Below are the minimum direct gaps of 15 crystals of three elements. They come from AM05 calculations in VASP. Before these calculations, all structures had been relaxed with PBEsol. The column for mean atomic mass is derived from the formula rather than calculated.

| crystal | minimum direct gap (eV) | mean atomic mass (u) |
|---|---|---|
| CdHg2Te3 (C2) | 0.6 | 149 |
| Ru2SiGe (P2_1) | 0.3 | 76 |
| Sr3GeS (P3m1) | 0.6 | 74 |
| GeSnN2 (Ima2) | 1.4 | 55 |
| InCuO2 (R-3m) | 0.8 | 53 |
| GaAgO2 (R-3m) | 1.9 | 52 |
| Ge3N2O3 (Cmc2_1) | 1.5 | 37 |
| ScGaN2 (R-3m) | 1.2 | 36 |
| YAlO3 (Pnma) | 5.7 | 33 |
| CaClF (P4/nmm) | 5.6 | 32 |
| CaTiO3 (Pnma) | 2.4 | 27 |
| Al2GaF9 (P4/mmm) | 5.9 | 25 |
| TiSiO4 (I4_1md) | 1.5 | 23 |
| Si5GeN8 (I-4) | 3.8 | 23 |
| Li8HfO6 (R-3) | 5.7 | 22 |

The largest minimum direct gap in the table belongs to Al2GaF9 (5.9 eV). The smallest minimum direct gap belongs to Ru2SiGe (0.3 eV). A trend links the two properties. When the mean atomic mass is higher, the minimum direct gap is usually smaller. Compare YAlO3 with TiSiO4. The mean atomic mass of YAlO3 is higher, at 33 u against 23 u. But its minimum direct gap is larger, at 5.7 eV against 1.5 eV.